The surface energy, minimum direct gap, mean nearest-neighbour distance and electron affinity reported here for 7 films with (010) faces are calculated values. They were obtained with GPAW, using PBE.

| crystal | crystal structure | film | surface energy (J/m²) | minimum direct gap (eV) | mean nearest-neighbour distance (Å) | electron affinity (eV) |
|---|---|---|---|---|---|---|
| ZrHfSe4(010) | P2_1/m | 7.9 Å | 0.617 | 0.8 | 2.57 | 4.43 |
| SnS(010) | Pnma | 8.0 Å | 0.334 | 1.1 | 2.56 | 4.00 |
| GaInAs2(010) | Cm | 4.2 Å | 0.384 | 1.7 | 2.50 | 3.66 |
| Al2GaSbAs2(010) | Cm | 4.2 Å | 0.468 | 1.7 | 2.47 | 3.62 |
| ZnSiN2(010) | Pna2_1 | 6.3 Å | 1.881 | 2.6 | 1.77 | 3.75 |
| KYC4(010) | C2/m | 3.9 Å | 0.423 | 3.1 | 1.74 | 2.83 |
| YTaO4(010) | P2/c | 5.5 Å | 0.530 | 4.7 | 1.95 | 2.96 |

With 2.57 Å, ZrHfSe4(010) has the largest mean nearest-neighbour distance of all crystals in the table, whereas the mean nearest-neighbour distance of KYC4(010) is smallest, at 1.74 Å. Where the mean nearest-neighbour distance is larger, the minimum direct gap is mostly smaller. This trend is not followed by YTaO4(010) and ZnSiN2(010). For YTaO4(010), the mean nearest-neighbour distance is 1.95 Å and the minimum direct gap is 4.7 eV, while for ZnSiN2(010) they are 1.77 Å and 2.6 eV. Thus the mean nearest-neighbour distance of YTaO4(010) is larger, but its minimum direct gap is larger.